### Computed mean nearest-neighbour distance, density and band gap for crystals of space group Fm-3m

Below are calculated values for 10 crystals of space group Fm-3m. The table gives the mean nearest-neighbour distance, density and band gap, computed with r2SCAN+rVV10 in VASP. The formula alone gives the mean atomic mass. No calculation was needed for it.

```
crystal,mean nearest-neighbour distance (Å),mean atomic mass (u),density (g/cm³),band gap (eV)
Sr2NiMoO6,2.09,43,5.9,1.747
Fe8CN,2.06,47,7.2,0.000
Ba2TiSnO6,2.17,54,6.7,3.410
TiCu7,2.58,62,8.4,0.000
LiHf2BiO6,2.20,67,8.3,1.415
NaHf2BiO6,2.20,68,8.5,1.401
KHf2BiO6,2.21,70,8.6,1.355
Rb2TeBr6,2.95,86,4.2,2.024
AlRu7,2.67,92,11.3,0.000
TiRh7,2.69,96,11.6,0.000
```

The series LiHf2BiO6 1.415 eV, NaHf2BiO6 1.401 eV, KHf2BiO6 1.355 eV replaces one element by the next one down its group. The band gap decreases at every step. In general, a higher density goes with a smaller band gap.

An exception to the trend: NaHf2BiO6 has a higher density than Fe8CN (8.5 g/cm³ against 7.2 g/cm³), but a larger band gap (1.401 eV against 0.000 eV). Likewise, KHf2BiO6 and TiCu7 run against the tendency. For KHf2BiO6, the density is 8.6 g/cm³ and the band gap is 1.355 eV. For TiCu7, the values are 8.4 g/cm³ and 0.000 eV. So KHf2BiO6 has the higher density but the larger band gap. TiCu7 and LiHf2BiO6 have nearly the same density, 8.4 g/cm³ and 8.3 g/cm³. Their band gaps differ clearly, with 0.000 eV against 1.415 eV.